For 8 crystals of space group Fm-3m, the net spin moments per atom were calculated with PBEsol using GPAW 26.7.0 and are given below. The mean atomic mass is not a calculated result but follows from the chemical formula.

```
crystal    net moment per atom (μB)  mean atomic mass (u)
ZrMnF6                          0.6                    33
Rb2KFeF6                        0.5                    38
La2CrNiO6                       0.4                    48
Au3Mo                           0.2                   172
Ba2MnMoO6                       0.4                    52
Rb2HgRuF6                       0.2                    59
Ti3Ga                           0.3                    53
K2CrAgBr6                       0.3                    72
```

Crystals with a higher mean atomic mass tend to have a smaller net spin moment per atom. K2CrAgBr6 departs from this trend: its mean atomic mass of 72 u exceeds the 59 u of Rb2HgRuF6, yet its net spin moment per atom of 0.3 μB is larger than the 0.2 μB of Rb2HgRuF6.